Results for films with (001) faces: net spin moment per atom and work function

For 14 films with (001) faces, the net spin moment per atom and work function were calculated with PBEsol using SIESTA 5.4.2 and are given below.

| crystal | crystal structure | film | net moment per atom (μB) | work function (eV) |
|---|---|---|---|---|
| Co2Cu(001) | P2/m | 12.1 Å | 1.11 | 4.909 |
| Ni(001) | fcc | 12.1 Å | 0.66 | 4.831 |
| TiCr2S4(001) | C2/m | 10.6 Å | 0.43 | 4.829 |
| CoS2(001) | Pa-3 | 8.1 Å | 0.00 | 4.739 |
| CoRh(001) | C2/m | 4.3 Å | 1.43 | 4.737 |
| FeB(001) | Pnma | 5.9 Å | 0.87 | 4.702 |
| VO2(001) | rutile | 4.2 Å | 0.11 | 4.638 |
| Co2Si(001) | Pnma | 7.0 Å | 0.42 | 4.530 |
| Co4Ni(001) | Immm | 12.2 Å | 1.46 | 4.033 |
| CoNi(001) | Pmmn | 8.5 Å | 1.24 | 3.966 |
| CrCoSi2(001) | P2_1 | 9.0 Å | 0.44 | 3.838 |
| MgMn2AlGe2(001) | – | 12 Å, Mg at the surface | 0.63 | 3.269 |
| Mn2Co4Pd3(001) | – | 12 Å, Mn at the surface | 1.79 | 3.240 |
| ZrTiCu(001) | – | 11 Å, Ti at the surface | 0.54 | 3.078 |

Knowing the net spin moment per atom of a crystal in this table says little about its work function.